The table below lists the longitudinal speed of sound and Debye temperature of 11 crystals of four elements. All values were calculated with PET-OMat-S in UPET.

\begin{tabular}{lrr}
\hline
crystal & longitudinal speed of sound (km/s) & elastic Debye temperature (K) \\
\hline
VWSi3Ge (P4mm) & 6.76 & 569.57 \\
Zr5Hf2CN6 (Cm) & 6.89 & 569.64 \\
Rb2Pt3Se2S2 (Cmmm) & 2.06 & 100.20 \\
CaFe2AsP (I4mm) & 5.45 & 440.12 \\
Zn2GeSnAs4 (Aem2) & 4.23 & 271.04 \\
TiWSi2Ge2 (Amm2) & 5.93 & 477.11 \\
Al3GaSbAs3 (Ima2) & 5.10 & 333.03 \\
Zr3Hf2MoN6 (Cm) & 6.70 & 553.25 \\
VCo2WSi2 (Pmc2\_1) & 6.59 & 529.02 \\
Ta2V2Si7Ge (Imm2) & 6.53 & 519.87 \\
Cd2Sn2AsP3 (C2) & 4.31 & 266.43 \\
\hline
\end{tabular}

- As a rough trend, the Debye temperature is higher for crystals whose longitudinal speed of sound is higher.
- Cd2Sn2AsP3 and Zn2GeSnAs4 go against this tendency. Cd2Sn2AsP3 has the higher longitudinal speed of sound of the two (4.31 km/s against 4.23 km/s), but its Debye temperature (266.43 K) is lower than that of Zn2GeSnAs4 (271.04 K).
- Of the crystals in the table, Zr5Hf2CN6 has the highest longitudinal speed of sound, at 6.89 km/s, and Rb2Pt3Se2S2 has the lowest longitudinal speed of sound, at 2.06 km/s.
- A mean longitudinal speed of sound of 6.63 km/s is found for the 3 crystals that contain vanadium, while the other crystals have a mean of 5.08 km/s.